The table below holds 11 crystals that contain strontium. Its columns give the band gap and density. The values come from calculations with PBEsol in VASP 6.6.1. The column for mean atomic mass comes from the chemical formula alone.

```
crystal,structure,band gap (eV),mean atomic mass (u),density (g/cm³)
SrMg2P2,P-3m1,1.321,40,2.893
NaSrHfNbO6,F-43m,2.486,48,6.093
Sr3Sn2O7,Cmcm,2.397,51,5.972
SrLaNi2S6,Fm-3m,0.000,54,4.890
Sr2TaInO6,P4/mmm,0.649,57,6.877
Sr2MgWS6,I4/m,0.000,58,4.472
SrSnNCl,R3m,1.584,64,4.811
Sr2HfPbO6,I4/m,2.418,66,7.780
Sr2AuSb,Heusler,0.491,123,6.987
BaSr2Ca3Hg4,Pm,0.000,124,6.178
BaSrHf2Ag4Bi4,R3m,0.000,154,9.159
```

Crystals with a higher density mostly have a higher mean atomic mass as well. This is a tendency, not a strict rule. One exception is NaSrHfNbO6 against Sr2MgWS6. NaSrHfNbO6 has the higher density (6.093 g/cm³ against 4.472 g/cm³). Yet its mean atomic mass is lower: 48 u against 58 u.

The atoms of Sr2MgWS6 are heavier than those of NaSrHfNbO6. Yet Sr2MgWS6 is the less dense of the two. The reason is volume. Each atom of Sr2MgWS6 takes up 21.4 Å³, against 13.0 Å³ for NaSrHfNbO6. Density is mean atomic mass over volume per atom, so the extra room decides. Consider the 3 crystals that contain hafnium. Their density averages 7.677 g/cm³. For all other crystals, the average is 5.385 g/cm³. The density of NaSrHfNbO6 is 6.093 g/cm³, and that of BaSr2Ca3Hg4 is 6.178 g/cm³. These are close. The mean atomic mass is not: 48 u for NaSrHfNbO6, 124 u for BaSr2Ca3Hg4.